This entry records the density, volume per atom and density of states near the Fermi level of 13 crystals that contain hafnium. The values came from PBEsol calculations run in GPAW. Mean atomic mass was not a result of the runs. It was worked out from each formula.

| crystal | mean atomic mass (u) | density (g/cm³) | volume per atom (Å³) | DOS within 0.2 eV of the Fermi level (states/eV per atom) |
|---|---|---|---|---|
| Hf2TaC3 (I4/mmm) | 96 | 13.462 | 11.799 | 0.220 |
| Hf4CN2 (I-4m2) | 108 | 13.372 | 13.376 | 0.562 |
| Hf2NbN3 (P-3m1) | 82 | 12.249 | 11.114 | 0.337 |
| HfMoN2 (P4/mmm) | 76 | 11.763 | 10.674 | 0.616 |
| HfGaCo (P-62m) | 102 | 11.445 | 14.855 | 0.692 |
| Zr3Hf2Pb (P-6m2) | 140 | 10.237 | 22.651 | 0.761 |
| ZrHf2SiC2 (P3m1) | 83 | 9.559 | 14.485 | 0.262 |
| HfNbSiGe (P2_1/m) | 93 | 9.355 | 16.512 | 0.425 |
| HfTiCo4Ge4 (Cmmm) | 75 | 9.000 | 13.887 | 0.649 |
| HfNbGa6 (C2/m) | 86 | 8.895 | 16.096 | 0.222 |
| Zr2HfWSi4 (Pm) | 82 | 8.415 | 16.209 | 0.493 |
| Hf2NbNiSi4 (Pm) | 78 | 8.340 | 15.454 | 0.441 |
| ZrHfSe4 (R-3m) | 98 | 7.704 | 21.037 | 0.355 |

In this table, knowing the volume per atom of a crystal said little about its density of states near the Fermi level.